Calculated gap between filled and empty levels, outward shift of the neighbours, defect formation energy and maximum shift of a host atom for a set of point defects in crystals that contain sulfur

We report the gap between filled and empty levels, outward shift of the neighbours, defect formation energy and maximum shift of a host atom of 11 point defects in crystals that contain sulfur. All values were obtained from r2SCAN+D3(BJ)-ATM calculations performed with the unnamed plane-wave code.

```
crystal     crystal structure                                            defect  gap between filled and empty levels (eV)  mean outward shift of neighbours (Å)  defect formation energy (eV)  max. shift of a host atom (Å)
WMo3S8                   Pmm2         S vacancy (site 1 of 4), cell of 23 atoms                                     0.346                                   0.0                          3.41                           0.04
MgCdSeS                  P3m1                Se-on-S antisite, cell of 36 atoms                                     2.021                                   0.1                          0.36                           0.10
In2CuAgS4               P-4m2                      In vacancy, cell of 31 atoms                                     0.000                                  −0.2                          3.91                           0.32
Na6S5O                   P31m       Na vacancy (11-fold site), cell of 35 atoms                                     0.000                                   0.6                          2.51                           0.61
CuIrGeS4                 Imma                      Cu vacancy, cell of 27 atoms                                     0.000                                   0.0                          1.27                           0.08
Be4CdSe2S3                R3m  Be-on-S antisite (site 1 of 3), cell of 40 atoms                                     0.709                                   0.0                          7.35                           0.12
ZnS                    P6_3mc         S vacancy (site 1 of 2), cell of 31 atoms                                     2.046                                  −0.2                          2.20                           0.56
W2Mo2TeS7                P3m1        Mo vacancy (site 1 of 2), cell of 35 atoms                                     0.434                                   0.0                          6.43                           0.34
MoS2                 P6_3/mmc                S-on-Mo antisite, cell of 24 atoms                                     0.162                                   0.0                          3.17                           0.06
Mo2SeS3                  P3m1         S vacancy (site 3 of 3), cell of 23 atoms                                     0.160                                   0.0                          3.47                           0.04
Zr2Sn2SeS7                 Cm         S vacancy (site 3 of 5), cell of 23 atoms                                     0.571                                   0.1                          1.77                           0.56
```

Within this table, no clear relation between the gap between filled and empty levels and the maximum shift of a host atom is apparent. With gap between filled and empty levels values of 2.021 eV and 2.046 eV, the Se-on-S antisite in MgCdSeS and the S vacancy in ZnS are nearly matched, yet their maximum shift of a host atom is 0.10 Å and 0.56 Å, respectively. All defects are neutral, and their energies refer to the exchange of atoms with the pure elements.